### Table of volume per atom and density for crystals that contain lithium

14 crystals that contain lithium. Columns: volume per atom and density. Values calculated with PBE, run in VASP 6.6.1. Mean atomic mass: taken from the formula, not computed.

| crystal | structure | volume per atom (Å³) | mean atomic mass (u) | density (g/cm³) |
|---|---|---|---|---|
| Li2H | P-1 | 11.5 | 5 | 0.72 |
| NaLi5 | P6/mmm | 21.2 | 10 | 0.75 |
| LiO | P6_3/mmc | 8.3 | 11 | 2.30 |
| Li2P | P-6m2 | 18.1 | 15 | 1.37 |
| LiCl | P2_1/c | 16.8 | 21 | 2.10 |
| LiAl4O | P3m1 | 16.6 | 22 | 2.18 |
| Li2S3 | P-62m | 16.2 | 22 | 2.26 |
| Li3ZrN2 | R-3m | 14.4 | 23 | 2.69 |
| LiCl2 | P6/mmm | 23.7 | 26 | 1.82 |
| LiGaO | P4/mmm | 16.1 | 31 | 3.18 |
| LiGeN | Pmmm | 17.1 | 31 | 3.02 |
| Li2ZrP2 | I4/mmm | 14.8 | 33 | 3.74 |
| Li2Se3 | P-3m1 | 21.6 | 50 | 3.85 |
| LiRhSb2 | R-3m | 21.2 | 88 | 6.90 |

In most rows a higher density goes with a higher mean atomic mass. LiO vs LiCl2: the density of LiO is higher (2.30 g/cm³ vs 1.82 g/cm³), its mean atomic mass lower (11 u vs 26 u). Contrary to the trend. A larger volume per atom (23.7 Å³ for LiCl2, 8.3 Å³ for LiO) outweighs the heavier atoms of LiCl2, so LiCl2 is the less dense of the two. Of all entries, LiRhSb2 has the highest density and Li2H the lowest (6.90 g/cm³ and 0.72 g/cm³).